The following table covers 16 crystals that contain indium. It shows their calculated maximum zone-centre phonon frequency without LO shift, bulk modulus and density, obtained with PBEsol in the unnamed plane-wave code.

| crystal | structure | max. phonon at Γ, no LO shift (cm⁻¹) | bulk modulus (GPa) | density (g/cm³) |
|---|---|---|---|---|
| ScInS2 | P6_3/mmc | 360 | 54.2 | 4.34 |
| AlInCO | P3m1 | 690 | 116.4 | 4.99 |
| InBAsP | Pmm2 | 600 | 89.6 | 5.14 |
| Ga5InAs6 | P3m1 | 269 | 64.3 | 5.36 |
| AlInSbN | P3m1 | 658 | 71.3 | 5.41 |
| In3SbAsP | Cm | 303 | 53.7 | 5.43 |
| AlGaIn4Sb6 | P3m1 | 304 | 45.0 | 5.45 |
| GaIn3Sb3P | Pmm2 | 278 | 49.5 | 5.49 |
| In2SnTe | I-42d | 191 | 35.8 | 5.51 |
| ScAlIn2O6 | P-6m2 | 732 | 178.7 | 5.57 |
| GaIn3Sb4 | Cm | 203 | 44.5 | 5.66 |
| Y6AlInN8 | C2/m | 602 | 175.6 | 6.13 |
| InTe | I4/mcm | 183 | 27.7 | 6.58 |
| LuAlIn2O6 | R3 | 628 | 170.5 | 7.51 |
| EuIn2Bi2 | P-3m1 | 117 | 37.8 | 8.37 |
| In7CuAu4 | P-43m | 163 | 75.4 | 10.26 |

For most crystals here, the bulk modulus and the maximum zone-centre phonon frequency without LO shift change in the same direction. A higher bulk modulus usually comes with a higher maximum zone-centre phonon frequency without LO shift. Not every pair fits. Compare In7CuAu4 (bulk modulus 75.4 GPa, maximum zone-centre phonon frequency without LO shift 163 cm⁻¹) with AlGaIn4Sb6 (bulk modulus 45.0 GPa, maximum zone-centre phonon frequency without LO shift 304 cm⁻¹). The bulk modulus is higher for In7CuAu4, and yet the maximum zone-centre phonon frequency without LO shift is lower. Averaged over the 3 crystals that contain oxygen, the bulk modulus is 155.2 GPa. Averaged over all other crystals, it is 63.4 GPa. ScAlIn2O6 has the highest bulk modulus in the table, 178.7 GPa. At the other end, InTe has the lowest bulk modulus, 27.7 GPa.